### Mean nearest-neighbour distance, density of states near the Fermi level and formation energy of crystals that contain tin

This table holds the mean nearest-neighbour distance, density of states near the Fermi level and formation energy that I calculated for 10 crystals that contain tin. The calculations were done with revPBE in SIESTA. The mean atomic mass is given by the formula and was not part of the calculations.

| crystal | mean nearest-neighbour distance (Å) | DOS within 0.2 eV of the Fermi level (states/eV per atom) | formation energy (eV/atom) | mean atomic mass (u) |
|---|---|---|---|---|
| Ni3Ag2PdSn2 (Pm) | 2.70 | 0.6 | -0.018 | 92.0 |
| LuGaSn (Imma) | 2.92 | 0.5 | -0.282 | 121.1 |
| AuPdSn8 (C222) | 2.88 | 0.5 | -0.103 | 125.3 |
| InAuSn3 (Cc) | 2.95 | 0.4 | -0.032 | 133.6 |
| CuPdSn8 (C222) | 2.85 | 0.4 | -0.051 | 112.0 |
| LuAlSn (Imma) | 2.94 | 0.4 | -0.284 | 106.9 |
| Y2AlSi2Sn (C2/m) | 2.81 | 0.4 | -0.519 | 63.3 |
| InAu6Sn (P4/mmm) | 3.02 | 0.3 | -0.056 | 176.9 |
| Zn5Sn (R32) | 2.70 | 0.3 | 0.147 | 74.3 |
| GeSnPb2 (P3m1) | 2.88 | 0.2 | 0.202 | 151.4 |

The mean nearest-neighbour distance and the mean atomic mass tend to rise together: a larger mean nearest-neighbour distance usually comes with a higher mean atomic mass. LuAlSn and AuPdSn8 are an exception. LuAlSn has the larger mean nearest-neighbour distance (2.94 Å against 2.88 Å). Yet its mean atomic mass is lower, at 106.9 u against 125.3 u.